Crystals with the Heusler structure that contain cobalt: lattice parameter a, density of states near the Fermi level and net spin moment per atom

The values of lattice parameter a, density of states near the Fermi level and net spin moment per atom in the table come from PBE calculations in Quantum ESPRESSO on 11 crystals with the Heusler structure that contain cobalt.

```
crystal  a (Å)  DOS within 0.2 eV of the Fermi level (states/eV per atom)  net moment per atom (μB)
TiMnCo2  5.840                                                       0.47                     1.238
Co2PtGe  5.928                                                       1.14                     0.684
Cr2GaCo  5.910                                                       1.13                     1.478
Co2NiGe  5.675                                                       1.16                     0.664
MnCo2Ge  5.736                                                       0.33                     1.251
MnCo2Si  5.630                                                       0.31                     1.250
Ta2CoMo  6.311                                                       0.69                     0.238
FeCoNi2  5.656                                                       1.84                     1.473
Co2PdGe  5.896                                                       1.06                     0.679
AlCoAg2  6.235                                                       1.17                     0.368
FeCo2Pt  5.878                                                       1.43                     1.701
```

FeCoNi2 shows the highest density of states near the Fermi level in the table (1.84 states/eV per atom), while MnCo2Si shows the lowest (0.31 states/eV per atom). We find no clear link between the density of states near the Fermi level and the net spin moment per atom in this set.

The 3 crystals that contain manganese have a mean density of states near the Fermi level of 0.37 states/eV per atom, the others one of 1.20 states/eV per atom. The density of states near the Fermi level in the series Co2NiGe 1.16 states/eV per atom, Co2PdGe 1.06 states/eV per atom, Co2PtGe 1.14 states/eV per atom rises at some steps and falls at others. The density of states near the Fermi level barely separates Co2PtGe (1.14 states/eV per atom) from Cr2GaCo (1.13 states/eV per atom), yet their net spin moment per atom differs clearly, at 0.684 μB and 1.478 μB.